Calculated band gaps for crystals of three elements

For 12 crystals of three elements, the band gaps were calculated with PBE0@PBE using GPAW, and the results are collected in the table. All structures used here had first been relaxed with LDA. Unlike the other columns, the mean atomic mass did not come from the calculations. It followed directly from the formula.

```
crystal           mean atomic mass (u)  band gap (eV)
CaSeS (Cc)                          50           2.29
SnSiO4 (Cmmm)                       35           5.15
NaNbO3 (Pna2_1)                     33           5.37
ZrWO5 (I4mm)                        51           3.86
MgZn2S3 (Cc)                        42           4.62
Tl2TeCl6 (Fm-3m)                    83           3.69
HfGeO4 (Cmmm)                       53           4.30
NaYF4 (R-3m)                        31          10.05
AlBAs2 (R3m)                        47           1.70
LiNbO3 (R-3c)                       30           5.27
MgSiO3 (C2/m)                       20           7.45
HfWO5 (Pmn2_1)                      63           2.97
```

Crystals with a larger band gap mostly had a lower mean atomic mass. Tl2TeCl6 did not follow this tendency. Its band gap was larger than that of AlBAs2 (3.69 eV against 1.70 eV), yet its mean atomic mass was higher, at 83 u against 47 u.

Another exception was found for HfGeO4 and CaSeS. Although the band gap of HfGeO4 was larger (4.30 eV, compared with 2.29 eV for CaSeS), its mean atomic mass of 53 u was higher than the 50 u of CaSeS. The largest band gap in the table was found for NaYF4 (10.05 eV), the smallest band gap for AlBAs2 (1.70 eV).